Calculations with WC in FLEUR give the densities of states near the Fermi level of the 11 crystals that contain gallium listed in the table below. The geometry of each crystal comes from an earlier relaxation with PBEsol, which is a different method from the one used here. The mean atomic mass in the table is not a result of the calculations. It follows directly from the formula.

| crystal | structure | DOS within 0.2 eV of the Fermi level (states/eV per atom) | mean atomic mass (u) |
|---|---|---|---|
| ScAlGa2O6 | P4/mmm | 0.610 | 30.74 |
| Mn4AlGa3 | Pmmm | 0.477 | 56.99 |
| VGa2 | P6/mmm | 0.721 | 63.46 |
| Zn3Ga2 | R-3m | 0.356 | 67.12 |
| NbVGa6 | C2/m | 0.226 | 70.27 |
| Zn3GaNi3Sb | Amm2 | 0.417 | 70.46 |
| NbGa2 | P6/mmm | 0.510 | 77.45 |
| Ga4In | P4/nbm | 0.380 | 78.74 |
| LaGa3Pd2 | P6/mmm | 0.405 | 93.49 |
| TaGa2 | P6/mmm | 0.490 | 106.80 |
| Ga2Ir | P4/mmm | 0.450 | 110.56 |

The highest density of states near the Fermi level in the table belongs to VGa2 (0.721 states/eV per atom), the lowest to NbVGa6 (0.226 states/eV per atom). Between the mean atomic mass and the density of states near the Fermi level no clear relation can be seen in this table. Along the series VGa2 0.721 states/eV per atom, NbGa2 0.510 states/eV per atom, TaGa2 0.490 states/eV per atom, in which a single element moves down its group, the density of states near the Fermi level goes down with every step.